The following table gives formation energy and c-axis product of resistivity and mean free path for 12 crystals of three elements. Each value is a calculated one. The method is r2SCAN, and the program is the unnamed code.

| crystal | structure | formation energy (eV/atom) | c-axis product of resistivity and mean free path (×10⁻¹⁶ Ω m²) |
|---|---|---|---|
| WMoC | P3m1 | -0.045 | 6.3 |
| Mo2PN | P-6m2 | -0.435 | 6.9 |
| TaNbSi2 | P-6m2 | 0.135 | 8.1 |
| AlWC2 | P3m1 | 0.209 | 12.9 |
| HfWC2 | P-3m1 | -0.198 | 14.0 |
| NbCu2Ir | P4/mmm | -0.049 | 14.0 |
| VAlC2 | R-3m | -0.127 | 17.6 |
| CuAgSn | R-3m | 0.106 | 23.0 |
| YTiGa | P4/nmm | -0.493 | 23.5 |
| ZrTaSi | P4/nmm | -0.761 | 31.0 |
| AlCu2Mo3 | P4/mmm | 0.122 | 31.9 |
| TiWSi | P3m1 | 0.074 | 45.9 |

The formation energy and the c-axis product of resistivity and mean free path show no clear relation in this table.